Calculated minimum optical phonon frequency and elastic constant C11 for crystals that contain indium

I calculated the minimum optical phonon frequency and elastic constant C11 of 12 crystals that contain indium with PET-OMat-S, using UPET, and the table lists the results.

| crystal | min. optical phonon at Γ (cm⁻¹) | C11 (GPa) |
|---|---|---|
| InAgSe2 (P3m1) | 32 | 61 |
| Ga2In2BiAs3 (P3m1) | 21 | 61 |
| Ga3InSb4 (R3m) | 29 | 73 |
| Ga4InSb4As (R3m) | 29 | 78 |
| ScInS2 (P6_3/mmc) | 33 | 85 |
| Al4In (R-3m) | 25 | 88 |
| In5AsP4 (R3m) | 35 | 102 |
| V3In3N8 (P-6) | -152 | 123 |
| In2Rh (P4/mmm) | 71 | 146 |
| VInC2 (P6_3mc) | 52 | 214 |
| InCoNi (P3m1) | 93 | 222 |
| Ti2InW (P4/mmm) | 115 | 234 |

A mean elastic constant C11 of 71 GPa for the 3 crystals that contain gallium stands against a mean of 142 GPa for all others. Where one crystal has a higher minimum optical phonon frequency than another, its elastic constant C11 is usually higher too. InAgSe2 has a higher minimum optical phonon frequency than V3In3N8 (32 cm⁻¹ against -152 cm⁻¹), yet its elastic constant C11 is lower: 61 GPa against 123 GPa. Where the table gives a phonon frequency below zero, I mean an imaginary frequency by it, and I read it as a sign that the structure is not stable in this form.